### Calculated net spin moments per atom across crystals of space group C2/m

VASP was used to compute the net spin moments per atom of 8 crystals of space group C2/m with revTPSS. The table collects the results. These calculations start from structures that were already relaxed with PBEsol. The mean atomic mass is simply worked out from the chemical formula, not from the calculations.

```
crystal	net moment per atom (μB)	mean atomic mass (u)
MnCr2S4	0.144	41.0
BaMoP2O8	0.167	35.3
VMnInB2	0.159	48.5
CuH4Cl2O2	0.111	18.9
MnFe2	0.000	55.5
CrAuO2	0.000	70.2
Al6WMo	0.006	55.2
FeH4Cl2O2	0.444	18.1
```

There is a clear trend. A larger net spin moment per atom tends to come with a lower mean atomic mass. A few crystals may break it. The tendency does not hold for VMnInB2 and CuH4Cl2O2. With 0.159 μB against 0.111 μB, VMnInB2 has the larger net spin moment per atom, but with 48.5 u against 18.9 u, its mean atomic mass is higher.